Change in volume per atom, distance to the site's neighbours and substitution energy for a set of iron-doped crystals

For 10 iron-doped crystals, the change in volume per atom, distance to the site's neighbours and substitution energy were calculated with r2SCAN+rVV10, using VASP. The values are collected below.

| crystal | crystal structure | defect | change in volume (%) | mean distance to neighbours (Å) | substitution energy (eV) |
|---|---|---|---|---|---|
| Pt4Se7S | Pm | Fe-doped, cell of 24 atoms | -5.4 | 2.3795 | 0.943 |
| PtSe2 | CdI2 type | Fe-doped, cell of 27 atoms | -3.2 | 2.4291 | 0.712 |
| HfSnS4 | P-3m1 | Fe-doped, cell of 24 atoms | -2.7 | 2.3860 | 5.649 |
| ZrSe2 | CdI2 type | Fe-doped, cell of 27 atoms | -1.7 | 2.5108 | 4.956 |
| NbMoTeSe3 | P3m1 | Fe-doped, cell of 24 atoms | -1.7 | 2.5426 | 1.754 |
| HfPt2SnSe8 | P2/m | Fe-doped, cell of 24 atoms | -1.6 | 2.5104 | 0.614 |
| NbMoSe3S | P3m1 | Fe-doped, cell of 36 atoms | -0.7 | 2.4666 | 2.712 |
| WSe2 | P6_3/mmc | Fe-doped, cell of 24 atoms | -0.1 | 2.4781 | 2.272 |
| WMoTe4 | P-6m2 | Fe-doped, cell of 24 atoms | 0.1 | 2.6734 | 1.780 |
| NiTeSe | P3m1 | Fe-doped, cell of 27 atoms | 1.2 | 2.5354 | 0.589 |

The change in volume per atom ranges from -5.4 % for Fe-doped Pt4Se7S up to 1.2 % for Fe-doped NiTeSe. Sorting by distance to the site's neighbours roughly sorts by change in volume per atom as well, in the same direction.

Compare Fe-doped NbMoTeSe3 and Fe-doped WSe2: the distance to the site's neighbours is 2.5426 Å for Fe-doped NbMoTeSe3 and 2.4781 Å for Fe-doped WSe2, while the change in volume per atom is -1.7 % and -0.1 %. So here the larger distance to the site's neighbours goes with the smaller change in volume per atom. Compare Fe-doped Pt4Se7S and Fe-doped HfSnS4. Their distances to the site's neighbours nearly match (2.3795 Å against 2.3860 Å), while their changes in volume per atom are clearly apart (-5.4 % against -2.7 %). The defects are neutral, and their energies are for atoms exchanged with the pure elements.